# Crystals of three elements: bulk modulus and effective electron mass

For 9 crystals of three elements, the table gives the bulk modulus and effective electron mass obtained from PBE calculations in VASP.

```
crystal,bulk modulus (GPa),electron mass (mₑ)
Cd5Se4S (R3m),47,0.06
Cu2IBr (Pmc2_1),40,0.15
K2LiSb (Cmcm),14,0.16
K3NaTe2 (P-4m2),14,0.28
LiInO2 (Cmmm),69,0.29
Si5PbN8 (R-3m),229,0.30
TaSbO4 (Cmmm),150,0.46
Hf2In2O7 (C2/m),109,0.47
TaCuO3 (R-3c),216,0.58
```

The effective electron mass and the bulk modulus tend to rise together: crystals with a larger effective electron mass mostly show a higher bulk modulus. With an effective electron mass of 0.28 mₑ, K3NaTe2 exceeds Cd5Se4S (0.06 mₑ) in this respect, yet the bulk modulus of K3NaTe2, 14 GPa, is lower than that of Cd5Se4S, 47 GPa.